The band gap and lattice parameter b of 6 crystals of space group P1 that contain oxygen were computed with WC in SIESTA. The table collects the results.

| crystal | band gap (eV) | b (Å) |
|---|---|---|
| Zr3HfO8 | 3.78 | 5.0706 |
| ScInSiGeO7 | 3.17 | 5.4604 |
| Li3AlGa2SO5 | 2.94 | 5.2197 |
| KNaGa2O4 | 2.88 | 7.3582 |
| Li3AlGa2S3O3 | 2.29 | 5.8230 |
| MgHgSi2S5O | 0.73 | 5.8685 |

KNaGa2O4 has the largest lattice parameter b, at 7.3582 Å, and Zr3HfO8 the smallest, at 5.0706 Å. The lattice parameter b tends to fall as the band gap rises. An exception is ScInSiGeO7. Its band gap is larger than that of Li3AlGa2SO5 (3.17 eV against 2.94 eV), but its lattice parameter b is larger: 5.4604 Å against 5.2197 Å.

The band gaps here come from WC, which usually gives values smaller than measured ones.